### Density of states near the Fermi level and work function of films with (10-11) faces

For 6 films with (10-11) faces, the density of states near the Fermi level and work function were calculated with LDA in CP2K 2026.2 and collected in the table below. All crystal structures came from an earlier relaxation with r2SCAN.

\begin{tabular}{lrrrr}
\hline
crystal & crystal structure & film & DOS within 0.2 eV of the Fermi level (states/eV per atom) & work function (eV) \\
\hline
Ti(10-11) & P6/mmm & 11.4 Å & 1.493 & 3.9 \\
Ag(10-11) & R-3m & 7.4 Å & 0.284 & 4.9 \\
ZrO(10-11) & P-62m & 7.8 Å & 0.381 & 3.6 \\
TiB2(10-11) & P6/mmm & 8.1 Å & 0.257 & 4.9 \\
VB2(10-11) & P6/mmm & 11.7 Å & 0.374 & 5.2 \\
MoB2(10-11) & P6/mmm & 6.1 Å & 0.395 & 5.3 \\
\hline
\end{tabular}

At the two ends of the range of density of states near the Fermi level stood Ti(10-11) with 1.493 states/eV per atom and TiB2(10-11) with 0.257 states/eV per atom. The work function and the density of states near the Fermi level showed no clear relation in this table.